Data for crystals of space group P3m1 that contain sulfur: band gaps

For 8 crystals of space group P3m1 that contain sulfur, the band gaps were calculated with revTPSS, using VASP 6.6.1. The values are given in the table below. Relaxation of the crystal structures had been carried out with PBEsol in advance. The mean atomic mass in the table is not a result of the calculations but follows from the formula.

```
crystal    mean atomic mass (u)  band gap (eV)
ZnS                       48.72          2.368
MgCdS2                    50.21          2.174
CdZnS2                    60.48          1.589
ZnCd5S6                   68.32          1.403
MgCd2SeS2                 65.37          1.282
ZnHgS2                    82.52          0.591
Cd6TeS5                   80.20          0.000
Hg2SeS                   128.05          0.000
```

Crystals with a higher mean atomic mass mostly have a smaller band gap. An exception is found in ZnCd5S6 and MgCd2SeS2: ZnCd5S6 has the higher mean atomic mass of the two (68.32 u against 65.37 u), yet its band gap is larger than that of MgCd2SeS2 (1.403 eV against 1.282 eV).